For 11 crystals of space group P4mm, I calculated the maximum atomic spin moment, density and volume per atom with PBE in GPAW 26.7.0, and the results are in the table below. Only the mean atomic mass is not a result of the calculations, since it follows from the formula.

```
crystal     mean atomic mass (u)  max. spin moment of an atom (μB)  density (g/cm³)  volume per atom (Å³)
Cd3CoAgRu3                100.91                              1.55             10.1                  16.5
Ni3Au5                    145.12                              0.54             15.6                  15.5
AlCoAgPt                   97.22                              1.13             11.1                  14.5
TaFeNiPt                  122.64                              2.86             14.4                  14.2
TiCoCuPd                   69.19                              0.42              8.6                  13.4
MnAlCoCu                   51.10                              3.30              6.7                  12.6
MnCoNiPt                   91.91                              2.71             12.1                  12.6
FeNi2Pt                    92.08                              2.79             12.2                  12.5
MnFe2Ni8Pt                 69.27                              3.25              9.8                  11.7
Fe2Co3Ni3                  58.07                              2.74              8.7                  11.1
MnFeNi2                    57.04                              2.26              8.6                  11.0
```

On the whole, the mean atomic mass rises with the volume per atom in this table. Against this, TiCoCuPd has a larger volume per atom than FeNi2Pt (13.4 Å³ against 12.5 Å³), while its mean atomic mass is lower: 69.19 u against 92.08 u. A mean volume per atom of 12.1 Å³ holds for the 5 crystals that contain iron, compared with 14.2 Å³ for the others. Of all the crystals here, Cd3CoAgRu3 has the largest volume per atom (16.5 Å³) and MnFeNi2 the smallest (11.0 Å³). Although MnAlCoCu and FeNi2Pt are nearly matched in volume per atom (12.6 Å³ and 12.5 Å³), their mean atomic mass is quite different, 51.10 u for MnAlCoCu and 92.08 u for FeNi2Pt. These results don't settle which of the crystals can be made. A few of them exist only on paper.